The table below gives the volume per atom and density of 8 crystals that contain nitrogen, calculated with LDA in the unnamed code.

```
crystal,structure,volume per atom (Å³),density (g/cm³)
Si3Ge3N8,Imm2,8.904,5.52
MgMoN2,P6_3/mmc,9.526,6.46
TiNbN2,I4_1/amd,9.738,7.20
TiNbN2,P4/mmm,9.759,7.18
WN,rock salt,9.838,16.70
MgCN2,R-3m,10.440,2.56
Hf3W3C2N4,P321,10.704,15.09
In4As3N,R3m,24.027,6.03
```

The largest volume per atom in the table belongs to In4As3N (24.027 Å³). The smallest volume per atom belongs to Si3Ge3N8 (8.904 Å³). No clear relationship between the density and the volume per atom emerges from this table. To obtain density in g/cm³, the mean atomic mass in u is divided by the volume per atom in Å³ and the quotient multiplied by 1.6605. LDA usually gives volumes slightly smaller than measured, and so densities slightly too high.